Volume per atom, formation energy and minimum direct gap of crystals of three elements

SIESTA was used with RPBE to calculate volume per atom, formation energy and minimum direct gap. The calculations cover 13 crystals of three elements. The table below gives the results.

| crystal | structure | volume per atom (Å³) | formation energy (eV/atom) | minimum direct gap (eV) |
|---|---|---|---|---|
| Ga3SbP2 | Imm2 | 24.719 | −0.305 | 0.332 |
| Be2HgS3 | P6_3mc | 18.270 | −0.660 | 1.070 |
| AlGaO3 | R3m | 10.087 | −2.217 | 2.698 |
| WSnO5 | Pmn2_1 | 15.077 | −1.589 | 1.445 |
| CaPdF6 | R-3 | 14.924 | −2.450 | 1.899 |
| LaSc3O6 | R3 | 13.298 | −3.374 | 4.225 |
| LiTaO3 | R3c | 11.165 | −2.641 | 3.682 |
| Al2SbP | P3m1 | 25.893 | −0.327 | 0.245 |
| AlGa5N6 | Cm | 11.906 | −0.607 | 1.989 |
| Sc3InN4 | P4/mmm | 12.226 | −1.360 | 0.416 |
| ZrHfO4 | P2_12_12 | 12.866 | −3.322 | 4.248 |
| Na3Li3Sb2 | P3m1 | 26.195 | −0.486 | 0.853 |
| ZrHfO4 | Pmc2_1 | 21.587 | −3.280 | 4.226 |

Of all crystals in the table, ZrHfO4 (P2_12_12) has the largest minimum direct gap, with 4.248 eV. Al2SbP has the smallest, with 0.245 eV. The data show an inverse tendency. A higher formation energy generally comes with a smaller minimum direct gap. AlGa5N6 and WSnO5 are an example of an exception. Although the formation energy of AlGa5N6 is higher, at −0.607 eV/atom against −1.589 eV/atom, its minimum direct gap is larger, at 1.989 eV against 1.445 eV. Of the crystals in the table, 6 contain oxygen. Their mean minimum direct gap is 3.421 eV. For the rest the mean is 0.972 eV.

With RPBE, calculated volumes usually come out slightly too large. This makes the densities slightly too low.